## Computed minimum direct gaps of selected crystals of four elements

The following values of the minimum direct gaps refer to 9 crystals of four elements and were obtained from PBE0@PBE calculations performed with GPAW 26.7.0. The crystal structures had been relaxed with PBEsol before these calculations were performed. While the other quantities are calculated, the mean atomic mass is fixed by the chemical formula.

```
crystal             minimum direct gap (eV)  mean atomic mass (u)
Ca2YTaF12 (C222)                       7.89                 36.12
Ca2ZrSnO6 (Pm)                         5.51                 38.61
ZnCdSn2O6 (R3)                         3.71                 51.12
Na4SiCS6 (C2)                          3.52                 27.03
Be2Cd4Te5Se (Pmm2)                     2.46                 98.72
K2NaGaAs2 (Ibam)                       2.29                 53.46
Zn3HgTe2Se2 (Pmm2)                     1.91                101.23
Al5InSb4As2 (Cm)                       1.76                 73.88
GaIn2As2P (Cm)                         1.47                 80.03
```

The largest minimum direct gap in the table belongs to Ca2YTaF12 (7.89 eV), the smallest to GaIn2As2P (1.47 eV). The mean atomic mass and the minimum direct gap tend to move in opposite directions: where the mean atomic mass is higher, the minimum direct gap is mostly smaller.

One departure from this pattern concerns Ca2ZrSnO6 and Na4SiCS6. The mean atomic mass of Ca2ZrSnO6 is higher (38.61 u against 27.03 u), while its minimum direct gap is larger (5.51 eV against 3.52 eV). The 3 crystals that contain arsenic have a mean minimum direct gap of 1.84 eV, against 4.17 eV for the remaining entries.